### Calculated maximum shift of a host atom and outward shift of the neighbours of aluminium vacancies in crystals that contain phosphorus

The table below lists the maximum shift of a host atom and outward shift of the neighbours of 18 aluminium vacancies in crystals that contain phosphorus, as they were calculated with PBEsol in the unnamed code.

<table>
<tr><th>crystal</th><th>crystal structure</th><th>defect</th><th>max. shift of a host atom (Å)</th><th>mean outward shift of neighbours (Å)</th></tr>
<tr><td>Al2SbP</td><td>P3m1</td><td>Al vacancy (next to 1 P and 3 Sb), cell of 35 atoms</td><td>0.4</td><td>−0.355</td></tr>
<tr><td>Al6Sb3AsP2</td><td>Pmm2</td><td>Al vacancy (site 1 of 6), cell of 23 atoms</td><td>0.2</td><td>−0.050</td></tr>
<tr><td>AlInP2</td><td>Pmc2_1</td><td>Al vacancy, cell of 31 atoms</td><td>0.3</td><td>−0.245</td></tr>
<tr><td>Al2In2AsP3</td><td>Cm</td><td>Al vacancy (next to 4 P), +0.5% biaxial strain in the (001) plane, cell of 31 atoms</td><td>0.3</td><td>−0.149</td></tr>
<tr><td>Al2In3P5</td><td>Imm2</td><td>Al vacancy, cell of 29 atoms</td><td>0.4</td><td>−0.231</td></tr>
<tr><td>Al4GaInAs2P4</td><td>C2</td><td>Al vacancy (site 4 of 4), cell of 47 atoms</td><td>0.4</td><td>−0.282</td></tr>
<tr><td>Al2AsP</td><td>Cm</td><td>Al vacancy (site 2 of 6), cell of 47 atoms</td><td>0.3</td><td>−0.237</td></tr>
<tr><td>Al7AsP6</td><td>Cm</td><td>Al vacancy (site 3 of 7), cell of 41 atoms</td><td>0.2</td><td>−0.162</td></tr>
<tr><td>AlIn2SbP2</td><td>Imm2</td><td>Al vacancy, cell of 29 atoms</td><td>0.6</td><td>−0.318</td></tr>
<tr><td>AlGa2P3</td><td>P3m1</td><td>Al vacancy (site 2 of 2), cell of 47 atoms</td><td>0.1</td><td>−0.129</td></tr>
<tr><td>Al3GaP4</td><td>P-43m</td><td>Al vacancy, cell of 31 atoms</td><td>0.1</td><td>−0.114</td></tr>
<tr><td>Al3InP4</td><td>I-42m</td><td>Al vacancy (site 2 of 2), cell of 31 atoms</td><td>0.2</td><td>−0.192</td></tr>
<tr><td>Al4GaAsP4</td><td>R3m</td><td>Al vacancy (site 3 of 4), cell of 69 atoms</td><td>0.2</td><td>−0.144</td></tr>
<tr><td>Al4Ga4As5P3</td><td>Pm</td><td>Al vacancy (site 4 of 4), cell of 31 atoms</td><td>0.3</td><td>−0.114</td></tr>
<tr><td>Al3GaAs3P</td><td>Pm</td><td>Al vacancy (next to 4 As), cell of 31 atoms</td><td>0.3</td><td>−0.289</td></tr>
<tr><td>Al3Ga2InAs2P4</td><td>P1</td><td>Al vacancy (site 3 of 3), cell of 35 atoms</td><td>0.6</td><td>−0.210</td></tr>
<tr><td>AlB2AsP2</td><td>Cm</td><td>Al vacancy, +3% biaxial strain in the (10-10) plane, cell of 23 atoms</td><td>0.5</td><td>−0.247</td></tr>
<tr><td>Al3As2P</td><td>Imm2</td><td>Al vacancy (next to 3 As and 1 P), cell of 53 atoms</td><td>0.2</td><td>−0.137</td></tr>
</table>

In most cases, a crystal with a larger maximum shift of a host atom than another had a smaller outward shift of the neighbours. This did not hold for the Al vacancy in Al3Ga2InAs2P4 and the Al vacancy in Al3GaAs3P. The maximum shift of a host atom of the Al vacancy in Al3Ga2InAs2P4 was larger (0.6 Å against 0.3 Å), while its outward shift of the neighbours was larger (−0.210 Å against −0.289 Å).